**Crystals that contain lead: density, band gap and formation energy**

All values in the table below are results of calculations with AM05 in SIESTA. They give the density, band gap and formation energy of 11 crystals that contain lead.

| crystal | structure | density (g/cm³) | band gap (eV) | formation energy (eV/atom) |
|---|---|---|---|---|
| TiSnPb2O6 | I4mm | 8.58 | 2.41 | -1.867 |
| CsPbBr3 | Pnma | 4.91 | 2.87 | -1.488 |
| BaRu2PbO6 | Imm2 | 8.51 | 0.00 | -1.439 |
| MgPb2S3 | Immm | 6.25 | 0.76 | -0.813 |
| Pb2SeS | Pmm2 | 7.84 | 0.33 | -0.605 |
| Cd3PbS4 | Amm2 | 5.06 | 0.63 | -0.498 |
| Sc2Pb | P6_3/mmc | 7.15 | 0.00 | -0.398 |
| Rh3Pb2S2 | R-3m | 9.93 | 0.00 | -0.350 |
| Hg3Pb3TeSe2S3 | P31m | 6.97 | 0.61 | -0.314 |
| Cd2AgAuPb2 | F222 | 11.28 | 0.00 | -0.001 |
| Si14GePb | P-42m | 3.27 | 0.00 | 0.091 |

A higher formation energy goes, as a rule, with a smaller band gap. An exception is Hg3Pb3TeSe2S3 compared with BaRu2PbO6. Although Hg3Pb3TeSe2S3 has the higher formation energy, -0.314 eV/atom against -1.439 eV/atom, its band gap of 0.61 eV is larger than the 0.00 eV of BaRu2PbO6.